Films that contain bismuth and their surface energy and work function

Listed here are 18 films that contain bismuth with their surface energy and work function, each obtained from a PBEsol calculation in GPAW.

```
crystal,crystal structure,film,surface energy (J/m²),work function (eV)
InCoAuBi(010),Pmn2_1,21.3 Å,1.018,4.2
YBi(001),rock salt,15.6 Å,0.579,4.1
Al3InBi3As(010),Cm,6.6 Å,0.455,4.7
NiBi(10-10),NiAs type,14.2 Å,0.859,4.2
PbBi(001),rock salt,6.4 Å,0.203,4.3
ScBi(001),rock salt,5.9 Å,0.559,4.2
LuBi(001),rock salt,6.1 Å,0.556,4.1
Ni3Bi4(001),C2/m,5.4 Å,0.311,4.0
PtBi(10-10),NiAs type,11.3 Å,0.737,4.2
InNi2Bi(100),Pmn2_1,4.0 Å,0.890,4.1
CaBi2(110),Cmcm,9.1 Å,0.611,2.8
Bi3SbTe3Se3(010),Cm,6.3 Å,0.391,4.9
GaIn2BiSb2(010),Imm2,6.9 Å,0.467,4.5
Lu2Pt2BiSb(11-20),R3m,6.9 Å,1.286,4.0
Na3Bi(110),Fm-3m,16.1 Å,0.368,3.3
Ba2Bi3(010),Immm,11.7 Å,0.493,3.7
InAu2Bi(11-20),P-6m2,8.8 Å,0.701,4.3
Cu2SnBi(11-20),P-6m2,4.2 Å,0.718,4.5
```

As far as this table goes, knowing the work function says little about the surface energy. Among these crystals, Lu2Pt2BiSb(11-20) has the highest surface energy (1.286 J/m²) and PbBi(001) the lowest (0.203 J/m²).